I ran PBE calculations in Quantum ESPRESSO for 9 sulfur vacancies in crystals that contain sulfur. The table gives their maximum shift of a host atom, outward shift of the neighbours and gap between filled and empty levels.

```
crystal	crystal structure	defect	max. shift of a host atom (Å)	mean outward shift of neighbours (Å)	gap between filled and empty levels (eV)
CaSO4	F-43m	S vacancy, cell of 23 atoms	0.315	-0.22	2.2
ZnS	I-4m2	S vacancy, −1.2% biaxial strain in the (001) plane, cell of 31 atoms	0.309	-0.31	2.0
Cd4HgS5	R3m	S vacancy (site 4 of 5), cell of 29 atoms	1.444	-0.07	1.4
Zn3Cd2SeS4	R3m	S vacancy (site 1 of 4), cell of 29 atoms	0.926	-0.03	0.6
SnS2	Fd-3m	S vacancy, cell of 23 atoms	0.451	0.11	0.5
FeS2	Pa-3	S vacancy, cell of 23 atoms	0.251	0.01	0.2
PbS	rock salt	S vacancy, cell of 31 atoms	0.056	-0.06	0.0
NaCrSeS	R3m	S vacancy, cell of 27 atoms	0.166	0.16	0.0
BaHfS3	cubic perovskite	S vacancy, cell of 39 atoms	0.259	0.13	0.0
```

Outward shift of the neighbours and gap between filled and empty levels mostly move in opposite directions. Where the outward shift of the neighbours is larger, the gap between filled and empty levels is usually smaller. Compare the S vacancy in SnS2 with the S vacancy in PbS. The S vacancy in SnS2 has the larger outward shift of the neighbours of the two, 0.11 Å against -0.06 Å. Its gap between filled and empty levels is still larger, 0.5 eV against 0.0 eV. The outward shift of the neighbours of the S vacancy in NaCrSeS is the largest here, 0.16 Å. The outward shift of the neighbours of the S vacancy in ZnS is the smallest, -0.31 Å.